### Calculated band gap, density and mean nearest-neighbour distance of crystals that contain cadmium

I calculated the band gap, density and mean nearest-neighbour distance of 9 crystals that contain cadmium with PBE+D3(BJ), running CP2K, and set out the values in the table below. Unlike the other columns, the mean atomic mass requires no calculation of the kind described here, since it is fixed by the formula.

```
crystal,structure,band gap (eV),density (g/cm³),mean atomic mass (u),mean nearest-neighbour distance (Å)
CdH2O2,P-3m1,1.63,4.820,29,1.2497
K4Zn3CdO6,P1,1.19,4.162,40,2.1750
AlInCdO4,R3m,0.96,6.039,45,2.0054
LiCd,Fd-3m,0.00,5.556,60,2.8509
CaCdGe,P-62m,0.00,5.496,75,2.8755
LiCd2,P6/mmm,0.00,6.397,77,2.8512
CdAu2GeO4,P-3m1,0.00,9.876,80,2.2003
ZnCdTeSe,R3m,0.67,5.570,96,2.5542
Cd2TeSe,P-4m2,0.48,5.602,108,2.7177
```

Of the crystals in the table, CaCdGe has the largest mean nearest-neighbour distance, 2.8755 Å, and CdH2O2 the smallest, 1.2497 Å. I find that mean nearest-neighbour distance and band gap tend to move in opposite directions: where the mean nearest-neighbour distance is larger, the band gap is usually smaller. I note an exception in Cd2TeSe and CdAu2GeO4. Although Cd2TeSe has a larger mean nearest-neighbour distance (2.7177 Å) than CdAu2GeO4 (2.2003 Å), its band gap of 0.48 eV is larger than the 0.00 eV found for CdAu2GeO4. I find K4Zn3CdO6 and CdAu2GeO4 almost equal in mean nearest-neighbour distance (2.1750 Å and 2.2003 Å), yet far apart in band gap (1.19 eV and 0.00 eV). With PBE+D3(BJ), one should expect band gaps that are usually smaller than the measured ones. Calculations of this kind do not show whether all of these crystals can be made, and some of them exist only on paper.